We calculate the volume per atom, density and formation energy of 18 crystals that contain arsenic with PBEsol in VASP 6.6.1, and the table below gives the results. We take the mean atomic mass from the formula, not from the calculations.

```
crystal	volume per atom (Å³)	density (g/cm³)	mean atomic mass (u)	formation energy (eV/atom)
Cr2Cu2AsP (P4mm)	12.74	7.32	56	-0.09
GaBAsN (Pmm2)	13.41	5.25	42	-0.12
Al6InAs2N5 (Imm2)	13.82	4.26	35	-0.80
B6Sb5As (Cm)	17.16	6.04	62	0.32
CoPdBiAs (Pmm2)	17.66	10.56	112	-0.12
Al4AsP2N (Pm)	18.01	2.98	32	-0.54
Ga5As4P (I-4m2)	22.14	5.10	68	-0.33
In4SbAsN2 (P3m1)	22.45	6.32	85	0.19
Sc4Sb3As (Pm-3m)	23.42	5.50	78	-1.04
BiAsO4 (I-4)	23.68	4.07	58	-1.20
GaInAsP (Pm)	23.90	5.04	73	-0.25
AlGaInAs3 (P3m1)	24.58	4.91	73	-0.28
AlBiSbAs (R3m)	24.80	7.24	108	0.11
GaIn4As4P (Imm2)	26.49	5.39	86	-0.20
Y4As2Se3 (P-6m2)	26.70	5.13	82	-1.43
Al2BiAs (P-4m2)	27.10	5.18	84	-0.11
AlIn6As7 (I-4m2)	27.41	5.37	89	-0.22
Al2In2BiSbAs2 (Pmm2)	29.17	5.44	96	-0.11
```

The formation energy ranges from -1.43 eV/atom for Y4As2Se3 to 0.32 eV/atom for B6Sb5As. As a tendency, the table pairs a higher formation energy with a higher density. GaInAsP and Sc4Sb3As go against this tendency. The formation energy of GaInAsP is higher (-0.25 eV/atom against -1.04 eV/atom), yet its density is lower (5.04 g/cm³ against 5.50 g/cm³).

The results say nothing about whether all of these crystals can be made. Some of them exist only on paper.